Computed lattice parameter c, lattice parameter b, volume per atom and density of states near the Fermi level for crystals of space group Cmcm

The table lists the lattice parameter c, lattice parameter b, volume per atom and density of states near the Fermi level of 6 crystals of space group Cmcm, calculated with RPBE in VASP.

\begin{tabular}{lrrrr}
\hline
crystal & c (Å) & b (Å) & volume per atom (Å³) & DOS within 0.2 eV of the Fermi level (states/eV per atom) \\
\hline
NbP & 4.345 & 8.95 & 15.60 & 0.555 \\
MoB & 3.103 & 8.57 & 10.54 & 0.469 \\
WB & 3.119 & 8.54 & 10.64 & 0.414 \\
NbC & 3.117 & 10.36 & 12.65 & 0.372 \\
NbB & 3.184 & 8.79 & 11.61 & 0.245 \\
TaB & 3.180 & 8.76 & 11.53 & 0.215 \\
\hline
\end{tabular}

NbP has the largest lattice parameter c in the table, at 4.345 Å, and MoB the smallest, at 3.103 Å. In general, the lattice parameter c rises with the volume per atom, although not in every case.

NbC departs from this tendency: its volume per atom is larger than that of TaB (12.65 Å³ against 11.53 Å³), yet its lattice parameter c is smaller (3.117 Å against 3.180 Å). Among the 3 crystals that contain niobium, the mean lattice parameter c is 3.549 Å, against 3.134 Å for all other entries.